SIESTA 5.4.2 calculations with vdW-DF-C09 gave the Fermi velocity and density of states near the Fermi level of the 7 crystals of space group Fm-3m tabulated below. All calculations use structures relaxed earlier with PBEsol. The mean atomic mass is taken from the formula, not from any calculation.

| crystal | mean Fermi velocity (×10⁵ m/s) | mean atomic mass (u) | DOS within 0.2 eV of the Fermi level (states/eV per atom) |
|---|---|---|---|
| Mn3Ga | 1.6 | 59 | 1.4 |
| GaOs3 | 2.9 | 160 | 1.0 |
| AlRu3 | 2.1 | 83 | 1.0 |
| GaRu3 | 2.3 | 93 | 0.9 |
| GaFe3 | 2.6 | 59 | 0.8 |
| AlCu3 | 11.9 | 54 | 0.3 |
| AlAg3 | 13.5 | 88 | 0.3 |

Density of states near the Fermi level and Fermi velocity tend to run opposite ways: a higher density of states near the Fermi level mostly means a lower Fermi velocity. Against this, GaOs3 has a higher density of states near the Fermi level than GaRu3 (1.0 states/eV per atom against 0.9 states/eV per atom) but a higher Fermi velocity (2.9 ×10⁵ m/s against 2.3 ×10⁵ m/s). Of the crystals, 4 contain gallium. Their mean density of states near the Fermi level is 1.0 states/eV per atom, against 0.5 states/eV per atom for the rest.